Here are calculated values for 14 crystals that contain antimony, covering elastic constants C33, obtained with PET-MAD-S 1.6+D3(BJ) using UPET. The mean atomic mass given in the table is derived from the formula alone.

| crystal | C33 (GPa) | mean atomic mass (u) |
|---|---|---|
| Li2BiSbO6 (R3) | 239 | 44.06 |
| Ga5Sb2P3 (R3m) | 144 | 68.51 |
| Al5Sb2P3 (R3m) | 143 | 47.14 |
| Ga5SbAs4 (R3m) | 131 | 77.01 |
| Al2SbAs (R3m) | 121 | 62.66 |
| Ga2InSbAs2 (P3m1) | 120 | 87.64 |
| AlGa3Sb3As (R3m) | 117 | 84.54 |
| AlIn4Sb2P3 (R3m) | 110 | 82.27 |
| GaIn5Sb6 (P-4m2) | 65 | 114.53 |
| MgSbSe3 (R-3) | 49 | 76.60 |
| InSbTe2S (R3m) | 40 | 104.77 |
| BiSb3Te5Se (R3m) | 39 | 129.12 |
| InSbI6 (R3) | 25 | 124.75 |
| SbAsI6 (R3) | 22 | 119.76 |

Of all the entries, Li2BiSbO6 shows the highest elastic constant C33 (239 GPa) and SbAsI6 the lowest (22 GPa). The mean atomic mass and the elastic constant C33 broadly run against each other here: where the first is higher, the second is usually lower. One pair that goes against the trend is Ga2InSbAs2 and MgSbSe3. The mean atomic mass is 87.64 u for Ga2InSbAs2 and 76.60 u for MgSbSe3, while the elastic constant C33 is 120 GPa and 49 GPa, so the elastic constant C33 of Ga2InSbAs2 is higher despite its higher mean atomic mass. BiSb3Te5Se versus SbAsI6 breaks the pattern too. Although BiSb3Te5Se is the one with the higher mean atomic mass (129.12 u, where SbAsI6 has 119.76 u), its elastic constant C33 is higher, with 39 GPa for BiSb3Te5Se compared with 22 GPa for SbAsI6.